Listed here are 14 point defects in crystals that contain tellurium with their maximum gap near the Fermi level, maximum shift of a host atom, defect formation energy and outward shift of the neighbours, as calculated with PBEsol in GPAW.

| crystal | crystal structure | defect | max. gap near the Fermi level (eV) | max. shift of a host atom (Å) | defect formation energy (eV) | mean outward shift of neighbours (Å) |
|---|---|---|---|---|---|---|
| SnSb2Te2S2 | – | S-on-Te antisite (next to 3 Sb), sheet, cell of 28 atoms | 0.31 | 0.06 | -0.227 | -0.050 |
| Ga7Te10 | R32 | Te vacancy (site 1 of 5), cell of 33 atoms | 0.34 | 0.54 | 1.808 | -0.501 |
| GeBi2Te4 | – | Te vacancy (next to 3 Bi), sheet, cell of 27 atoms | 0.35 | 0.16 | 1.210 | -0.100 |
| GeTe | R3m | Te vacancy, +1.6% biaxial strain in the (0001) plane, cell of 31 atoms | 0.43 | 0.75 | 1.766 | -0.216 |
| InSbTe2Se | – | Te-on-Se antisite, sheet, cell of 35 atoms | 0.43 | 0.16 | 0.411 | 0.094 |
| SbAsTe2S | – | S vacancy, sheet, cell of 34 atoms | 0.47 | 0.19 | 1.162 | -0.004 |
| GaCuTe2 | I-42d | Cu vacancy, cell of 31 atoms | 0.53 | 0.15 | 0.328 | -0.149 |
| BiSb3Te6 | – | Sb-on-Te antisite (site 3 of 6), sheet, cell of 20 atoms | 0.56 | 0.13 | 1.042 | -0.060 |
| ZnCdTeSe | R3m | Cd-on-Zn antisite, cell of 28 atoms | 0.63 | 0.15 | 0.174 | 0.144 |
| BaLi3GaTe4 | P-43m | Te vacancy, cell of 35 atoms | 0.85 | 1.34 | 1.046 | 0.249 |
| ScSbTe2Se | – | Te vacancy (next to 3 Sc), sheet, cell of 34 atoms | 0.89 | 0.29 | 2.615 | 0.281 |
| Cd4TeSe3 | P-43m | Se vacancy, cell of 31 atoms | 1.04 | 0.73 | 2.636 | -0.006 |
| Ga4TeSeS2 | – | Te-on-Se antisite, sheet, cell of 32 atoms | 1.30 | 0.07 | 0.729 | 0.053 |
| Al2TeSe | – | Te-on-Se antisite, sheet, cell of 36 atoms | 1.50 | 0.11 | 0.596 | 0.090 |

- On the whole, the maximum shift of a host atom is larger where the defect formation energy is higher.
- The tendency does not hold for the Te vacancy in ScSbTe2Se and the Te vacancy in BaLi3GaTe4: with 2.615 eV the defect formation energy of the Te vacancy in ScSbTe2Se is higher than the 1.046 eV of the Te vacancy in BaLi3GaTe4, while the maximum shift of a host atom of the Te vacancy in ScSbTe2Se, 0.29 Å, is smaller than that of the Te vacancy in BaLi3GaTe4, 1.34 Å.
- A near match in defect formation energy (1.042 eV for the Sb-on-Te antisite in BiSb3Te6, 1.046 eV for the Te vacancy in BaLi3GaTe4) does not bring a match in maximum shift of a host atom, which is 0.13 Å and 1.34 Å respectively.